**Values of maximum atomic spin moment and formation energy for crystals of space group R-3**

Here you'll find 9 crystals of space group R-3. For each, the maximum atomic spin moment and formation energy were calculated with PBEsol in VASP 6.6.1.

| crystal | max. spin moment of an atom (μB) | formation energy (eV/atom) |
|---|---|---|
| TiAlO3 | 0.8 | −3.018 |
| La2CoCuO6 | 0.9 | −2.265 |
| Ba2NiB6O12 | 1.6 | −2.486 |
| BaMoB2O6 | 1.7 | −2.444 |
| BaLa2FeO6 | 1.8 | −2.579 |
| Co3TeO6 | 2.5 | −0.832 |
| NdMo6Te8 | 3.2 | −0.422 |
| VMnB2O6 | 4.1 | −2.236 |
| MnFeC2O6 | 4.4 | −1.352 |

The maximum atomic spin moment and the formation energy mostly move together, so a larger maximum atomic spin moment usually means a higher formation energy. Not every pair fits. The maximum atomic spin moment of BaLa2FeO6 is larger than that of La2CoCuO6 (1.8 μB against 0.9 μB), and still the formation energy of BaLa2FeO6 is lower (−2.579 eV/atom against −2.265 eV/atom). The maximum atomic spin moment ranges from 0.8 μB for TiAlO3 up to 4.4 μB for MnFeC2O6.